Point defects in crystals that contain sodium: defect formation energy and maximum shift of a host atom

The table below lists the calculated defect formation energy and maximum shift of a host atom of 13 point defects in crystals that contain sodium, obtained with SevenNet-0 in SevenNet.

```json
[
  {"crystal": "Ba2NaTa3O9", "crystal structure": "P-3m1", "defect": "Ba interstitial, cell of 31 atoms", "defect formation energy (eV)": 10.126, "max. shift of a host atom (Å)": 0.792},
  {"crystal": "Ba2NaCu2AgO4", "crystal structure": "P-1", "defect": "Cu vacancy (8-fold site), cell of 29 atoms", "defect formation energy (eV)": 0.793, "max. shift of a host atom (Å)": 0.696},
  {"crystal": "Na6GeSe", "crystal structure": "P-6m2", "defect": "Na vacancy (3-fold site), cell of 23 atoms", "defect formation energy (eV)": -0.044, "max. shift of a host atom (Å)": 0.642},
  {"crystal": "NaSb", "crystal structure": "P2_1/c", "defect": "Na-on-Sb antisite (site 2 of 2), cell of 32 atoms", "defect formation energy (eV)": 0.814, "max. shift of a host atom (Å)": 0.608},
  {"crystal": "NaLi3S2", "crystal structure": "Fd-3m", "defect": "O interstitial, cell of 25 atoms", "defect formation energy (eV)": 0.065, "max. shift of a host atom (Å)": 0.553},
  {"crystal": "Na6CuAuO4", "crystal structure": "Cmmm", "defect": "Na vacancy (site 2 of 4), cell of 47 atoms", "defect formation energy (eV)": 2.063, "max. shift of a host atom (Å)": 0.451},
  {"crystal": "Na2CuF4", "crystal structure": "P2_1/c", "defect": "F vacancy (3-fold site), cell of 27 atoms", "defect formation energy (eV)": 2.881, "max. shift of a host atom (Å)": 0.447},
  {"crystal": "NaS2", "crystal structure": "I-42d", "defect": "Na vacancy (6-fold site), cell of 23 atoms", "defect formation energy (eV)": 1.918, "max. shift of a host atom (Å)": 0.428},
  {"crystal": "Na3CaLuSe4", "crystal structure": "P-43m", "defect": "Na-on-Lu antisite, cell of 36 atoms", "defect formation energy (eV)": 2.743, "max. shift of a host atom (Å)": 0.406},
  {"crystal": "NaCuO2", "crystal structure": "Cmcm", "defect": "Na interstitial, cell of 33 atoms", "defect formation energy (eV)": -1.581, "max. shift of a host atom (Å)": 0.363},
  {"crystal": "KNa4Cl5", "crystal structure": "Immm", "defect": "Cl vacancy (site 3 of 3), cell of 29 atoms", "defect formation energy (eV)": 2.637, "max. shift of a host atom (Å)": 0.265},
  {"crystal": "NaScO2", "crystal structure": "R-3m", "defect": "Sc vacancy, cell of 27 atoms", "defect formation energy (eV)": 12.910, "max. shift of a host atom (Å)": 0.245},
  {"crystal": "Na3As", "crystal structure": "P6_3/mmc", "defect": "Na-on-As antisite, cell of 24 atoms", "defect formation energy (eV)": 1.073, "max. shift of a host atom (Å)": 0.203}
]
```

Reading down the column, the Sc vacancy in NaScO2 has the highest defect formation energy, 12.910 eV, and the Na interstitial in NaCuO2 the lowest, −1.581 eV. Plotted against each other, maximum shift of a host atom and defect formation energy would show no clear trend in this table. We treat the defects as neutral and take their energies for exchange of atoms with the pure elements.